The table lists the effective electron mass, band gap and effective hole mass of 9 crystals that contain selenium, calculated with vdW-DF-cx in SIESTA 5.4.2. Geometries come from a prior relaxation with PBEsol. Mean atomic masses follow from the formulas, not from the calculations.

```
crystal,electron mass (mₑ),mean atomic mass (u),band gap (eV),hole mass (mₑ)
Na2Zn2SeC (P4mm),0.12,45,0.6,0.8
Zn3Te2Se (P3m1),0.10,88,0.9,0.2
Zn3Cd5Se7S (R3m),0.08,84,0.8,0.3
Zn8Se3S5 (P3m1),0.15,58,1.8,0.4
Mg8Se3S5 (P3m1),0.23,37,2.8,0.8
MgZnSe2 (P6_3mc),0.13,62,1.9,0.4
CdPbSeS (R3m),0.21,108,0.6,0.5
Al2Se3 (Cc),0.20,58,2.0,1.1
Cd8Se3S5 (P3m1),0.10,81,0.8,0.3
```

Crystals with a larger effective electron mass mostly have a larger effective hole mass. The tendency fails for Zn8Se3S5 compared with Na2Zn2SeC: effective electron mass 0.15 mₑ against 0.12 mₑ, yet effective hole mass 0.4 mₑ against 0.8 mₑ, so its effective hole mass is smaller despite its larger effective electron mass. The largest effective electron mass belongs to Mg8Se3S5 (0.23 mₑ), the smallest effective electron mass to Zn3Cd5Se7S (0.08 mₑ). The 5 crystals that contain zinc have a mean effective electron mass of 0.12 mₑ, the others one of 0.18 mₑ.